### A table of crystals of space group P6_3/mmc that contain nitrogen: mean nearest-neighbour distance, elastic constant C13, elastic constant C44 and elastic constant C11

The table below lists the mean nearest-neighbour distance, elastic constant C13, elastic constant C44 and elastic constant C11 of 9 crystals of space group P6_3/mmc that contain nitrogen, all calculated with MACE-MPA-0 in MACE.

| crystal | mean nearest-neighbour distance (Å) | C13 (GPa) | C44 (GPa) | C11 (GPa) |
|---|---|---|---|---|
| Zr2TiN | 2.4792 | 54 | 12 | 207 |
| Zr2VN | 2.4226 | 72 | 13 | 98 |
| SrCuN | 2.3765 | 38 | 43 | 138 |
| VBeN2 | 1.9453 | 78 | 70 | 429 |
| Zr4AlN3 | 2.3719 | 126 | 112 | 298 |
| TaMoN2 | 2.1822 | 272 | 141 | 662 |
| TiMo3N4 | 2.1641 | 247 | 159 | 607 |
| VMo3N4 | 2.1369 | 264 | 172 | 575 |
| CrMoN2 | 2.1014 | 286 | 201 | 588 |

No crystal in the table has a mean nearest-neighbour distance above that of Zr2TiN, which comes to 2.4792 Å, and none falls below that of VBeN2, at 1.9453 Å. Where the elastic constant C44 is higher, the mean nearest-neighbour distance is usually smaller. The trend is not without exceptions. The elastic constant C44 of TiMo3N4 is higher than that of VBeN2, 159 GPa compared with 70 GPa, but the mean nearest-neighbour distance of TiMo3N4 is larger: 2.1641 Å against 1.9453 Å.